# Hafnium-doped crystals: substitution energy and density of states near the Fermi level

All values in this table were calculated with r2SCAN, using VASP. It covers the substitution energy and density of states near the Fermi level of 14 hafnium-doped crystals.

```
crystal   crystal structure                      defect  substitution energy (eV)  DOS within 0.4 eV of the Fermi level (states/eV per atom)
ZrB2                 P6/mmm  Hf-doped, cell of 24 atoms                    −0.036                                                       0.09
ZrAl3                I4/mmm  Hf-doped, cell of 32 atoms                     0.382                                                       0.24
Ti3WC4                 R-3m  Hf-doped, cell of 32 atoms                     0.096                                                       0.25
NbPt2Si3             Pmc2_1  Hf-doped, cell of 24 atoms                     0.269                                                       0.31
Ta2Ni3               P4/nmm  Hf-doped, cell of 40 atoms                    −0.476                                                       0.45
Li                      bcc  Hf-doped, cell of 54 atoms                     2.421                                                       0.49
Y5Si3              P6_3/mcm  Hf-doped, cell of 32 atoms                     0.600                                                       0.59
Zr5Te4                 I4/m  Hf-doped, cell of 27 atoms                     0.473                                                       0.63
Ti2Sn              P6_3/mmc  Hf-doped, cell of 36 atoms                     0.024                                                       0.76
Ti3Au                 Pm-3n  Hf-doped, cell of 32 atoms                     0.209                                                       1.00
TiNb2Mo3             P4/mmm  Hf-doped, cell of 24 atoms                     0.422                                                       1.09
Ti5Nb                P6/mmm  Hf-doped, cell of 36 atoms                     0.061                                                       1.13
V5Mo                  P-3m1  Hf-doped, cell of 36 atoms                     0.957                                                       1.33
TiMo              CsCl type  Hf-doped, cell of 32 atoms                     0.220                                                       1.47
```

Across these crystals, the substitution energy gave no useful indication of the density of states near the Fermi level. The upper end of the density of states near the Fermi level range was 1.47 states/eV per atom, for Hf-doped TiMo. The lower end was 0.09 states/eV per atom, for Hf-doped ZrB2. Averaged over the 3 crystals that contain molybdenum, the density of states near the Fermi level was 1.30 states/eV per atom. For the rest it was 0.54 states/eV per atom. The defects were treated as neutral. Energies were referenced to exchange of atoms with the pure elements.